**Films with (001) faces that contain silver: work function and density of states near the Fermi level**

The table below gives calculated values of the work function and density of states near the Fermi level for 12 films with (001) faces that contain silver. All calculations used PBEsol as implemented in GPAW 26.7.0.

| crystal | crystal structure | film | work function (eV) | DOS within 0.2 eV of the Fermi level (states/eV per atom) |
|---|---|---|---|---|
| Ag2Au5Pd3(001) | – | 12 Å, Ag at the surface | 5.000 | 0.4 |
| Zr2Ag(001) | – | 12 Å, Zr at the surface | 3.851 | 1.4 |
| Rb2AgCl3(001) | – | 8 Å, Rb at the surface | 1.508 | 0.2 |
| Cu6Ag(001) | C2/m | 11.5 Å | 4.348 | 0.3 |
| CaAg(001) | – | 14 Å, Ag at the surface | 3.119 | 0.6 |
| CoAg(001) | – | 8 Å, Co at the surface | 4.535 | 1.6 |
| InCu2Ag(001) | – | 9 Å, In at the surface | 4.280 | 0.3 |
| Ni2CuAg(001) | – | 8 Å, Ag at the surface | 4.282 | 1.2 |
| CuAg(001) | P2_1/m | 17.9 Å | 4.474 | 0.3 |
| ZrHfAg(001) | – | 12 Å, Hf at the surface | 3.937 | 1.6 |
| NiCu4Ag2(001) | – | 8 Å, Ag at the surface | 4.491 | 0.4 |
| Ni3Ag2Sn2(001) | C2/m | 14.9 Å | 4.347 | 0.7 |

For these crystals, knowing the work function gives little indication of the density of states near the Fermi level. InCu2Ag(001) and Ni2CuAg(001) have nearly the same work function (4.280 eV and 4.282 eV) but clearly different densities of states near the Fermi level (0.3 states/eV per atom and 1.2 states/eV per atom). Ag2Au5Pd3(001) shows the largest work function in the set, 5.000 eV, and Rb2AgCl3(001) the smallest, 1.508 eV.